# Worked example: density, formation energy and Fermi velocity of crystals that contain carbon

The table below lists the calculated density, formation energy and Fermi velocity of 9 crystals that contain carbon, obtained with PBEsol in VASP. Mean atomic masses need no calculation of this kind, since they follow from the formula.

```
crystal          density (g/cm³)  formation energy (eV/atom)  mean atomic mass (u)  mean Fermi velocity (×10⁵ m/s)
GeSnPbC (Pmm2)              7.35                      0.8139                   103                           6.441
MgPbSeC (R3m)               5.90                      0.6004                    81                           2.686
HfVCN (P3m1)               10.48                     -1.0394                    64                           4.377
VGaGeC (R3m)                5.63                      0.5044                    51                           2.731
ZrC2 (P6/mmm)               6.78                      0.6018                    38                           8.575
NbAlCN (P3m1)               4.88                     -0.4852                    36                           2.322
Si2GeC (Pmm2)               3.80                      0.3667                    35                           5.010
CaGeCO (R3m)                3.52                      0.0293                    35                           1.679
LiC (rock salt)             1.69                      2.0012                     9                           5.564
```

At the top of the range stands LiC, with a formation energy of 2.0012 eV/atom. At the bottom stands HfVCN, with -1.0394 eV/atom. As a rule, though not without exceptions, a higher Fermi velocity goes together with a higher formation energy in this table. Compare HfVCN with MgPbSeC. With 4.377 ×10⁵ m/s against 2.686 ×10⁵ m/s, HfVCN has the higher Fermi velocity, and still its formation energy is lower: -1.0394 eV/atom against 0.6004 eV/atom.